Bulk modulus and Poisson's ratio of crystals of two elements

The table below lists the bulk modulus and Poisson's ratio of 12 crystals of two elements, all of which I calculated with r2SCAN+D3(BJ) in GPAW 26.7.0.

```json
[
  {"crystal": "NaH", "structure": "rock salt", "bulk modulus (GPa)": 26.2, "Poisson's ratio": 0.155},
  {"crystal": "CdI2", "structure": "P4_2/nmc", "bulk modulus (GPa)": 13.3, "Poisson's ratio": 0.307},
  {"crystal": "GaP", "structure": "wurtzite", "bulk modulus (GPa)": 93.2, "Poisson's ratio": 0.250},
  {"crystal": "LiHg", "structure": "CsCl type", "bulk modulus (GPa)": 39.4, "Poisson's ratio": 0.282},
  {"crystal": "PI3", "structure": "P6_3", "bulk modulus (GPa)": 7.9, "Poisson's ratio": 0.220},
  {"crystal": "SrB6", "structure": "Pm-3m", "bulk modulus (GPa)": 155.9, "Poisson's ratio": 0.189},
  {"crystal": "ZnSe", "structure": "rock salt", "bulk modulus (GPa)": 85.0, "Poisson's ratio": 0.278},
  {"crystal": "HgI", "structure": "I4/mmm", "bulk modulus (GPa)": 20.2, "Poisson's ratio": 0.337},
  {"crystal": "CuTe", "structure": "Pmmn", "bulk modulus (GPa)": 31.3, "Poisson's ratio": 0.267},
  {"crystal": "HgTe", "structure": "rock salt", "bulk modulus (GPa)": 56.9, "Poisson's ratio": 0.340},
  {"crystal": "Li3P", "structure": "Fm-3m", "bulk modulus (GPa)": 49.4, "Poisson's ratio": 0.155},
  {"crystal": "CaB6", "structure": "Pm-3m", "bulk modulus (GPa)": 157.5, "Poisson's ratio": 0.252}
]
```

A near match in Poisson's ratio (0.250 for GaP, 0.252 for CaB6) does not bring a match in bulk modulus, which is 93.2 GPa and 157.5 GPa respectively. I find no clear connection between Poisson's ratio and bulk modulus among these crystals.